Results for films with (110) faces that contain palladium: surface energy, density of states near the Fermi level and maximum atomic spin moment

For 7 films with (110) faces that contain palladium we calculated the surface energy, density of states near the Fermi level and maximum atomic spin moment with PBEsol in GPAW, and the results are in the table below.

```
crystal        crystal structure   film  surface energy (J/m²)  DOS within 0.2 eV of the Fermi level (states/eV per atom)  max. spin moment of an atom (μB)
MnPd(110)              CsCl type  4.3 Å                   1.57                                                       0.49                              3.94
MnFeNiPd(110)               Pmm2  8.5 Å                   1.98                                                       0.82                              3.68
Fe2PdPt(110)                Pmmm  6.5 Å                   2.04                                                       0.87                              2.97
MnCoNiPd(110)               Pmm2  6.4 Å                   1.98                                                       0.96                              3.62
Fe3Pd(110)                 Fm-3m  4.1 Å                   2.11                                                       1.00                              2.88
Mn2CoPd(110)              P4/mmm  8.3 Å                   2.20                                                       1.03                              3.56
CoNiPd2(110)                Pmm2  4.3 Å                   1.83                                                       1.25                              2.00
```

There is a rough trend that the maximum atomic spin moment is smaller where the density of states near the Fermi level is higher. MnCoNiPd(110) and Fe2PdPt(110) do not follow this. The density of states near the Fermi level of MnCoNiPd(110) is higher (0.96 states/eV per atom versus 0.87 states/eV per atom), but its maximum atomic spin moment of 3.62 μB is larger than the 2.97 μB of Fe2PdPt(110). The largest maximum atomic spin moment in the table belongs to MnPd(110) (3.94 μB), the smallest maximum atomic spin moment to CoNiPd2(110) (2.00 μB). Averaged over the 4 crystals that contain manganese, the maximum atomic spin moment is 3.70 μB. For the rest it is 2.62 μB.